# Calculated mean nearest-neighbour distance, formation energy and density of crystals that contain rhenium

For 17 crystals that contain rhenium I computed the mean nearest-neighbour distance, formation energy and density with PBE+D3(BJ). The calculations were carried out in the unnamed plane-wave code, and the table summarizes the results.

\begin{tabular}{lrrr}
\hline
crystal & mean nearest-neighbour distance (Å) & formation energy (eV/atom) & density (g/cm³) \\
\hline
ReMoS4 (C2/m) & 2.38 & -0.72 & 6.67 \\
TiReW2S8 (Pmm2) & 2.39 & -0.90 & 6.90 \\
ReMo4S10 (Cm) & 2.40 & -0.89 & 5.78 \\
ReW3S8 (Pmm2) & 2.40 & -0.82 & 7.94 \\
ReWS4 (P-3m1) & 2.40 & -0.67 & 8.02 \\
TiReS4 (P-6m2) & 2.40 & -0.86 & 5.69 \\
Re2Mo2Se3S5 (Cm) & 2.42 & -0.60 & 7.43 \\
TaReS4 (P-6m2) & 2.42 & -0.81 & 7.65 \\
ReWSe2S2 (P3m1) & 2.44 & -0.50 & 8.95 \\
Re2W2Se5S3 (P3m1) & 2.48 & -0.46 & 9.19 \\
Ta2Re2Te3S5 (Cm) & 2.49 & -0.66 & 8.73 \\
NbReSe2S2 (P-6m2) & 2.49 & -0.62 & 7.24 \\
TaRe2SnSe3S5 (P3m1) & 2.50 & -0.41 & 7.49 \\
ReMo3Te3Se2S3 (Cm) & 2.50 & -0.52 & 7.61 \\
ReTeS (R3m) & 2.50 & -0.10 & 9.54 \\
ReMoSe4 (P-6m2) & 2.53 & -0.38 & 8.54 \\
Re2TeSe3 (P-3m1) & 2.55 & -0.01 & 10.15 \\
\hline
\end{tabular}

The density ranges from 5.69 g/cm³ for TiReS4 to 10.15 g/cm³ for Re2TeSe3. On the whole, the density rises with the formation energy: where the formation energy is higher, the density is mostly higher too. I find a departure from this tendency in TaRe2SnSe3S5 and Ta2Re2Te3S5. The formation energy is −0.41 eV/atom for TaRe2SnSe3S5 and −0.66 eV/atom for Ta2Re2Te3S5, so it is higher for TaRe2SnSe3S5, yet the density of TaRe2SnSe3S5, 7.49 g/cm³, is lower than the 8.73 g/cm³ of Ta2Re2Te3S5. Averaged over the 4 crystals that contain tellurium, the density is 9.01 g/cm³. For the other crystals the mean is 7.50 g/cm³.